We calculated the maximum atomic spin moment and gap between filled and empty levels of 10 point defects in crystals that contain lithium with r2SCAN, using the unnamed code, and the results are collected in the following table. Prior to these calculations, the geometries were relaxed with PBEsol.

| crystal | crystal structure | defect | max. spin moment of an atom (μB) | gap between filled and empty levels (eV) |
|---|---|---|---|---|
| Li2V2MnFeO8 | C2/m | O vacancy (next to 1 Li, 1 Mn and 1 V), cell of 41 atoms | 3.946 | 0.51 |
| Li2MnO3 | C2/m | O vacancy (site 2 of 2), cell of 35 atoms | 2.916 | 1.82 |
| Li4Co3OF8 | Cm | F vacancy (site 6 of 8), cell of 47 atoms | 2.618 | 0.67 |
| LiAl10CuO16 | P2/m | F interstitial, cell of 29 atoms | 0.689 | 0.65 |
| LiAl5O8 | Pmna | Al vacancy (site 3 of 3), cell of 27 atoms | 0.436 | 0.00 |
| NaLiNb2O6 | R3 | Cl-doped, cell of 40 atoms | 0.212 | 0.87 |
| Li3P | P6_3/mmc | Si-doped, +2% biaxial strain in the (0001) plane, cell of 72 atoms | 0.188 | 0.00 |
| Li7BiO6 | R3 | Cl-doped, cell of 28 atoms | 0.172 | 0.30 |
| LiTa2AgO6 | R3 | Sn-doped, cell of 40 atoms | 0.157 | 0.00 |
| Li5TaO5 | C2/m | Li vacancy (site 1 of 3), cell of 32 atoms | 0.132 | 0.00 |

Of all entries, the O vacancy in Li2V2MnFeO8 shows the largest maximum atomic spin moment, 3.946 μB, and the Li vacancy in Li5TaO5 the smallest, 0.132 μB. Crystals with a larger maximum atomic spin moment tend to have a larger gap between filled and empty levels as well. One departure from the trend involves the O vacancy in Li2V2MnFeO8 and Cl-doped NaLiNb2O6: the O vacancy in Li2V2MnFeO8 has the larger maximum atomic spin moment of the two (3.946 μB versus 0.212 μB) but the smaller gap between filled and empty levels (0.51 eV versus 0.87 eV).